## Computed estimated Vickers hardness, minimum optical phonon frequency and elastic constant C11 for a set of crystals that contain germanium

Calculations with r2SCAN in GPAW 26.7.0 give the estimated Vickers hardness, minimum optical phonon frequency and elastic constant C11 of the 9 crystals that contain germanium listed below.

```
crystal         estimated Vickers hardness (GPa)  min. optical phonon at Γ (cm⁻¹)  C11 (GPa)
Si3Ge5 (P-43m)                                 9                            94.97      142.9
SiGe (P3m1)                                    9                            61.51      178.9
SiGe (P-3m1)                                   9                            83.78      176.8
SiGe3 (P-4m2)                                  9                            95.30      165.2
SiGe7 (P-43m)                                  9                            82.76      132.5
Ge3C (P-4m2)                                  12                           111.45      204.2
Ge7C (P-43m)                                   9                            93.16      147.0
Si5Ge (P3m1)                                  10                            90.16      189.3
Ge5C3 (P-43m)                                 16                           147.74      248.4
```

There is a tendency for the estimated Vickers hardness to be higher in crystals whose elastic constant C11 is higher. The elastic constant C11 ranges from 132.5 GPa for SiGe7 to 248.4 GPa for Ge5C3. For the elastic constant C11, the mean is 199.9 GPa over the 3 crystals that contain carbon and 164.3 GPa over all others.